### Values of effective electron mass, volume per atom, minimum optical phonon frequency and maximum zone-centre phonon frequency without LO shift calculated for crystals that contain magnesium

The effective electron mass, volume per atom, minimum optical phonon frequency and maximum zone-centre phonon frequency without LO shift reported here for 6 crystals that contain magnesium are calculated values. They were obtained with SIESTA 5.4.2, using optB88-vdW.

| crystal | electron mass (mₑ) | volume per atom (Å³) | min. optical phonon at Γ (cm⁻¹) | max. phonon at Γ, no LO shift (cm⁻¹) |
|---|---|---|---|---|
| Mg4SiSnO8 (F-43m) | 0.318 | 10.81 | 161 | 755 |
| MgZnO2 (P-4m2) | 0.262 | 12.25 | 195 | 538 |
| Mg4SiPbO8 (F-43m) | 0.218 | 11.20 | 121 | 712 |
| Mg3Se2S (I-4m2) | 0.215 | 25.80 | 74 | 360 |
| Mg5TeSe2S2 (I-4m2) | 0.212 | 26.85 | 49 | 355 |
| MgTe (wurtzite) | 0.174 | 34.51 | 50 | 260 |

The effective electron mass ranges from 0.174 mₑ for MgTe to 0.318 mₑ for Mg4SiSnO8. Where the effective electron mass is larger, the volume per atom is mostly smaller. One deviation from the trend is found when MgZnO2 is compared with Mg4SiPbO8: with a larger effective electron mass (0.262 mₑ against 0.218 mₑ), MgZnO2 nevertheless has a volume per atom that is larger (12.25 Å³ against 11.20 Å³).

The calculations do not establish that each of these crystals can be made, and several are known only as hypothetical structures.